# Calculated band gap, formation energy and mean nearest-neighbour distance for crystals that contain calcium

The table below lists band gap, formation energy and mean nearest-neighbour distance for 15 crystals that contain calcium, all calculated with LDA in the unnamed code.

| crystal | band gap (eV) | formation energy (eV/atom) | mean nearest-neighbour distance (Å) |
|---|---|---|---|
| BaCaHf2O6 (P4mm) | 3.406 | -3.6348 | 2.13 |
| SrCaZrTiO6 (I-4) | 2.903 | -3.5716 | 2.06 |
| SrCaZrTiO6 (P-42_1m) | 2.128 | -3.5674 | 2.07 |
| SrCaZrTiO6 (P-42c) | 2.832 | -3.5559 | 2.06 |
| CaZr2PbO6 (P4/mmm) | 2.890 | -3.0842 | 2.20 |
| BaCaTiRuO6 (Pmmm) | 0.000 | -2.8213 | 2.08 |
| Ca2TaBiO6 (I4/m) | 2.342 | -2.7555 | 2.09 |
| CaTaNb2O6 (Amm2) | 0.000 | -2.6514 | 2.01 |
| BaCaRu2O6 (Imm2) | 0.000 | -2.1128 | 2.05 |
| CaCo2O4 (spinel) | 0.881 | -1.8755 | 1.94 |
| CaMgCo4O8 (Amm2) | 0.167 | -1.7966 | 1.90 |
| CaMg5GeSnO2 (Amm2) | 0.000 | -1.3136 | 2.29 |
| CaGeSnPb5O2 (Amm2) | 0.000 | -0.6222 | 2.50 |
| CaHfNi2C2 (P-4m2) | 0.000 | -0.3210 | 1.98 |
| CaZn2 (P6/mmm) | 0.000 | -0.2782 | 2.70 |

Mean band gap: 2.688 eV for the 4 crystals that contain zirconium, 0.618 eV for all the others. Mostly, the crystals with a higher formation energy show a smaller band gap. CaCo2O4 goes against this: its formation energy is higher than that of BaCaTiRuO6 (-1.8755 eV/atom against -2.8213 eV/atom), yet its band gap is larger, 0.881 eV against 0.000 eV.